Calculated with PBE+rVV10L in VASP 6.6.1, the band gaps of 8 crystals that contain selenium are collected in the table below. All geometries come from an earlier relaxation with PBEsol. No calculation is behind the mean atomic mass. It is fixed by the formula.

```
crystal         structure  band gap (eV)  mean atomic mass (u)
Pb3Te2Se           I4/mmm          0.328                159.30
Pb2SeS               R-3m          0.210                131.36
Cd5HgSe6            P-3m1          0.000                103.04
TiSn3TeSe3S4          R3m          0.000                 74.73
Zn4TeSe2S              Pm          0.947                 72.39
ZnCdSeS               R3m          0.623                 72.21
P2Se5                Fdd2          0.463                 65.26
BeSe          zinc blende          2.540                 43.99
```

By and large, mean atomic mass decreases as band gap increases across these crystals. Compare Pb3Te2Se with TiSn3TeSe3S4. The band gap of Pb3Te2Se is larger (0.328 eV against 0.000 eV), yet its mean atomic mass (159.30 u) is higher than that of TiSn3TeSe3S4 (74.73 u). Another departure from the trend involves Zn4TeSe2S and P2Se5. Although the band gap of Zn4TeSe2S is larger (0.947 eV versus 0.463 eV), its mean atomic mass of 72.39 u is higher than the value of 65.26 u for P2Se5.